**Crystals of space group Cm that contain tin, volume per atom, band gap and lattice parameter c**

The table holds 7 crystals of space group Cm that contain tin with their volume per atom, band gap and lattice parameter c, all calculated with PBE+D3(BJ) using CP2K 2026.2.

| crystal | volume per atom (Å³) | band gap (eV) | c (Å) |
|---|---|---|---|
| Sn2SeS3 | 23.316 | 0.7 | 6.493 |
| Si2Sn | 24.573 | 0.2 | 8.225 |
| SrCaSnPbO6 | 14.046 | 1.1 | 5.836 |
| Si3Ge5Sn4 | 26.107 | 0.0 | 8.400 |
| SnSeS | 24.102 | 0.6 | 5.819 |
| SiGe3Sn2 | 26.441 | 0.0 | 8.444 |
| Ge2Sn | 27.213 | 0.0 | 8.516 |

The volume per atom runs from 14.046 Å³ for SrCaSnPbO6 up to 27.213 Å³ for Ge2Sn. I see a tendency for the band gap to be smaller where the volume per atom is larger.

PBE+D3(BJ) tends to give band gaps smaller than the measured values.